## Computed density and volume per atom for crystals that contain aluminium

This memo reports the density and volume per atom of 19 crystals that contain aluminium. All values were calculated with PBE using VASP 6.6.1.

| crystal | structure | density (g/cm³) | volume per atom (Å³) |
|---|---|---|---|
| Al2TeO6 | P-42_1m | 4.971 | 10.3 |
| NaAlMo2O8 | P2 | 4.559 | 11.2 |
| Sc2AlGaO6 | Cm | 4.113 | 11.4 |
| AlH3 | Fd-3m | 1.070 | 11.6 |
| BaAl2PbO6 | R32 | 7.019 | 11.7 |
| AlGa4SbN6 | P3m1 | 5.657 | 12.5 |
| Al2Ru | Fddd | 6.112 | 14.0 |
| TiNbAl4CuRu | Pmm2 | 5.633 | 15.2 |
| Al5Cu | P-3m1 | 3.501 | 15.7 |
| Al2S3 | R-3c | 2.846 | 17.5 |
| MgAl2 | I4/mmm | 2.366 | 18.3 |
| ZrAl | R-3m | 4.850 | 20.2 |
| AlGaAsP | Cm | 3.787 | 22.2 |
| Al2GaSb2N | P3m1 | 4.567 | 23.1 |
| Al2GaInAs2P2 | R3m | 3.963 | 23.6 |
| AlSn2 | I4/mmm | 6.003 | 24.4 |
| Al7Sb3As4 | R3m | 3.845 | 26.3 |
| AlGaBiP | Pm | 5.247 | 26.6 |
| AlGa3Sb4 | R3m | 4.990 | 30.1 |

From these data, no systematic connection between volume per atom and density can be identified. Density follows directly from two quantities: the mean atomic mass and the volume per atom, the former divided by the latter. With u and Å³ as units, the factor 1.6605 gives g/cm³.

The density ranges from 1.070 g/cm³ for AlH3 to 7.019 g/cm³ for BaAl2PbO6. For Sc2AlGaO6 and AlH3, the volume per atom differs only slightly (11.4 Å³ against 11.6 Å³), whereas the density differs markedly (4.113 g/cm³ against 1.070 g/cm³).